Screening of crystals that contain selenium: mean nearest-neighbour distance and density

Calculations with rVV10 in the unnamed code provided the mean nearest-neighbour distance and density of 9 crystals that contain selenium, which are presented in the following table.

| crystal | structure | mean nearest-neighbour distance (Å) | density (g/cm³) |
|---|---|---|---|
| Ti3SeS5 | R3 | 2.4529 | 3.515 |
| SiSe2 | C222_1 | 2.3203 | 3.591 |
| ZrSeS | P3m1 | 2.6324 | 4.561 |
| GeSe | R3m | 2.6924 | 5.104 |
| CdSn5Se6 | Cmm2 | 2.8988 | 5.653 |
| Cd2TeSe | P4mm | 2.7986 | 6.302 |
| Cd3SnTe2Se2 | Pm | 2.9184 | 6.492 |
| HfPdSe4 | P2/m | 2.6243 | 7.004 |
| Bi4Te5Se | Cm | 2.9814 | 7.436 |

For most pairs of crystals in the table, the one with the larger mean nearest-neighbour distance also has the higher density. CdSn5Se6 and HfPdSe4 go against this tendency. CdSn5Se6 has the larger mean nearest-neighbour distance of the two (2.8988 Å against 2.6243 Å). Yet its density is lower: 5.653 g/cm³ against 7.004 g/cm³.